## Calculated surface energy and mean nearest-neighbour distance of films with (0001) faces

We calculated the surface energy and mean nearest-neighbour distance of 12 films with (0001) faces at the MACE-MPA-0 level with MACE. The values are listed in the table below.

| crystal | crystal structure | film | surface energy (J/m²) | mean nearest-neighbour distance (Å) |
|---|---|---|---|---|
| Sn3N4(0001) | P6_3/m | 5.2 Å | 1.35 | 2.037 |
| GeO2(0001) | P3_121 | 5.8 Å | 1.52 | 1.713 |
| Sr3CrN3(0001) | P6_3/m | 5.3 Å | 0.47 | 2.076 |
| NbSi2(0001) | P6_222 | 6.6 Å | 1.93 | 2.598 |
| Zn(0001) | hcp | 7.4 Å | 0.34 | 2.652 |
| Co3Si(0001) | P6_3/mmc | 3.9 Å | 1.99 | 2.457 |
| Mn3Ge(0001) | P6_3/mmc | 8.2 Å | 1.62 | 2.521 |
| MoPb2(0001) | P6_222 | 15.1 Å | 0.43 | 2.902 |
| Pt2Si3(0001) | P6_3/mmc | 18.1 Å | 1.31 | 2.444 |
| Fe2Ni(0001) | P-3m1 | 4.9 Å | 2.30 | 2.376 |
| ReW4(0001) | R-3m | 4.5 Å | 3.64 | 2.527 |
| Co3Mo(0001) | P6_3/mmc | 6.1 Å | 2.53 | 2.497 |

The surface energy ranges from 0.34 J/m² for Zn(0001) to 3.64 J/m² for ReW4(0001). The data do not reveal any clear connection between the mean nearest-neighbour distance and the surface energy. A similar mean nearest-neighbour distance does not imply a similar surface energy: Mn3Ge(0001) and ReW4(0001) have a mean nearest-neighbour distance of 2.521 Å and 2.527 Å respectively, whereas their surface energies are 1.62 J/m² and 3.64 J/m².